This table collects calculated minimum direct gaps for 9 crystals that contain indium. The calculations used HSE06 and were carried out in VASP. Geometries come from a prior relaxation with LDA. Mean atomic masses are taken from the chemical formulas, not from the calculations.

```
crystal     structure  mean atomic mass (u)  minimum direct gap (eV)
GaInSbAs         P3m1                    95                     0.63
GaInSbAs          R3m                    95                     0.72
Ga5InSbAs5       P3m1                    80                     0.45
ScAl2InAs4       P3m1                    64                     1.81
ScInN2           P3m1                    47                     2.63
InAlN2           R-3m                    42                     3.76
Sc2InN3          P3m1                    41                     2.89
YSc6InN8           Pm                    37                     1.22
Al3InN4         Pm-3m                    31                     4.75
```

Across the table, Al3InN4 is at the top end of the minimum direct gap range with 4.75 eV, and Ga5InSbAs5 is at the bottom end with 0.45 eV. Ranked by minimum direct gap, the crystals largely fall in the reverse order in mean atomic mass, but the match is not exact. The tendency does not hold for ScInN2 and YSc6InN8. Although ScInN2 has a larger minimum direct gap (2.63 eV against 1.22 eV), its mean atomic mass is higher (47 u against 37 u). Averaged over the 3 crystals that contain gallium, the minimum direct gap is 0.60 eV. For the rest of the table the mean is 2.84 eV.